# Crystals that contain aluminium: calculated volumes per atom

The volumes per atom given here for 11 crystals that contain aluminium are results of vdW-DF-cx calculations run in SIESTA 5.4.2. The mean atomic mass column is derived from the formula, not from the calculations.

```
crystal	structure	mean atomic mass (u)	volume per atom (Å³)
Al3PN2	P3m1	23.3	13.47
AlInO3	I4/mcm	38.0	10.09
Y2ScAlN4	Cmmm	38.2	12.55
Sc2Al	P6_3/mmc	39.0	20.95
ZrMn4Al8	I4/mmm	40.5	14.09
Al2Ga2InP5	Imm2	46.3	21.79
Al2In	Cmcm	56.3	20.59
AlBiO3	R-3c	56.8	10.93
AlRuBi2O6	P4/mmm	64.2	11.58
La2Al6AgAu	P4mm	74.5	20.88
Nb2Al3Pt	P6_3/mmc	77.0	15.59
```

- Sorting by the volume per atom gives no clear order in the mean atomic mass.
- Averaged over the 3 crystals that contain oxygen, the volume per atom is 10.87 Å³. The remaining crystals average 17.49 Å³.
- Sc2Al and La2Al6AgAu have nearly the same volume per atom (20.95 Å³ and 20.88 Å³) but clearly different mean atomic masses (39.0 u and 74.5 u).
- Among these crystals, the volume per atom is largest for Al2Ga2InP5 (21.79 Å³) and smallest for AlInO3 (10.09 Å³).